### Table of lattice parameter a and density for crystals of space group P6_3/mmc that contain thallium

The following 6 crystals of space group P6_3/mmc that contain thallium were calculated with PBEsol in Quantum ESPRESSO 7.5, and the table gives their lattice parameter a and density. The column of mean atomic mass is included for reference and is determined by composition alone.

<table>
<tr><th>crystal</th><th>a (Å)</th><th>density (g/cm³)</th><th>mean atomic mass (u)</th></tr>
<tr><td>LaZnTl</td><td>4.74</td><td>9.040</td><td>136</td></tr>
<tr><td>LaTl2</td><td>5.18</td><td>10.624</td><td>183</td></tr>
<tr><td>BaTl2</td><td>5.24</td><td>9.185</td><td>182</td></tr>
<tr><td>Hf2TlC</td><td>3.31</td><td>13.706</td><td>143</td></tr>
<tr><td>ScZnTl</td><td>4.56</td><td>8.894</td><td>105</td></tr>
<tr><td>TlCuO2</td><td>3.48</td><td>8.164</td><td>75</td></tr>
</table>

A higher mean atomic mass mostly goes with a higher density in this set. LaTl2 and Hf2TlC do not follow this tendency. LaTl2 has the higher mean atomic mass (183 u against 143 u), but its density (10.624 g/cm³) is lower than that of Hf2TlC (13.706 g/cm³).

LaTl2 is the less dense of the two although its atoms are heavier than those of Hf2TlC. The reason is its larger volume per atom, 28.5 Å³ against 17.4 Å³. Since density is mean atomic mass divided by volume per atom, this accounts for the difference. In this table the density is highest for Hf2TlC and lowest for TlCuO2, with values of 13.706 g/cm³ and 8.164 g/cm³.